### Computed values: elastic constant C33, shear modulus and minimum optical phonon frequency of crystals of three elements

The table lists the elastic constant C33, shear modulus and minimum optical phonon frequency of 16 crystals of three elements. All values were calculated with MACE-MPA-0 in MACE 0.3.16.

```
crystal	C33 (GPa)	shear modulus (GPa)	min. optical phonon at Γ (cm⁻¹)
W2TeO9 (P-3m1)	273.82	113.70	72.56
NiIrSn4 (P4/mmm)	140.78	27.51	70.28
Ni2PtSi6 (I4/mmm)	205.54	31.63	43.85
TiSiO4 (I-4m2)	297.70	87.88	231.20
SiGe2Pb3 (P3m1)	61.68	13.73	25.38
Mg2AsBr (R-3m)	73.01	12.90	-40.84
WMoB2 (I-4m2)	594.18	208.19	133.51
TaMoN2 (P-6)	429.84	63.71	43.70
MgPbS2 (R-3m)	111.67	31.78	62.04
Sc5In2N7 (R-3m)	303.57	114.63	64.79
Na2AgI3 (P-3m1)	28.03	7.63	31.17
AlCuIr (P3m1)	313.94	67.22	86.83
Mn2TeSe (R3m)	65.76	14.08	40.07
Li6PtPb2 (P-62m)	63.39	13.46	13.67
TiNi2W (P4/mmm)	272.28	70.53	87.29
In6As5N (P3m1)	104.73	19.04	25.45
```

Crystals with a higher elastic constant C33 mostly have a higher shear modulus as well. TaMoN2 and W2TeO9 break the tendency. With 429.84 GPa, the elastic constant C33 of TaMoN2 is higher than the 273.82 GPa of W2TeO9. Its shear modulus, 63.71 GPa, is lower than the 113.70 GPa of W2TeO9. The shear modulus is highest for WMoB2 and lowest for Na2AgI3. The values are 208.19 GPa and 7.63 GPa. Of the crystals listed, 3 contain tungsten. Their shear modulus averages 130.81 GPa, against 38.86 GPa for the others. In the table, negative phonon frequencies stand for imaginary ones. An imaginary frequency means the structure is not stable in this form.